Calculated values of density of states near the Fermi level, net spin moment per atom, mean nearest-neighbour distance and surface energy for 8 films with (110) faces are collected in the table. The calculations used PBEsol in Quantum ESPRESSO.

\begin{tabular}{lrrrrrr}
\hline
crystal & crystal structure & film & DOS within 0.2 eV of the Fermi level (states/eV per atom) & net moment per atom (μB) & mean nearest-neighbour distance (Å) & surface energy (J/m²) \\
\hline
ZrCrN2(110) & P4/mmm & 8.8 Å & 0.4 & 0.73 & 2.1024 & 1.327 \\
Co(110) & fcc & 4.9 Å & 1.2 & 1.75 & 2.3647 & 2.888 \\
MnCo(110) & CsCl type & 7.9 Å & 1.2 & 1.97 & 2.3664 & 2.773 \\
NiCu(110) & C2/m & 7.1 Å & 1.2 & 0.22 & 2.3786 & 2.477 \\
FeCo2Ni(110) & P4/mmm & 6.9 Å & 1.2 & 1.74 & 2.3891 & 2.780 \\
Fe2CoNi2(110) & I4mm & 6.9 Å & 1.1 & 1.73 & 2.4115 & 2.749 \\
AlCoNiRu(110) & F-43m & 4.1 Å & 1.3 & 0.70 & 2.4345 & 2.244 \\
Co2AgIr(110) & Pmmm & 4.3 Å & 1.1 & 1.17 & 2.4881 & 1.921 \\
\hline
\end{tabular}

Crystals with a larger net spin moment per atom mostly have a higher surface energy as well, though not without exceptions. Compare ZrCrN2(110) with NiCu(110): ZrCrN2(110) has the larger net spin moment per atom, 0.73 μB against 0.22 μB, and still its surface energy (1.327 J/m²) is lower than that of NiCu(110) (2.477 J/m²).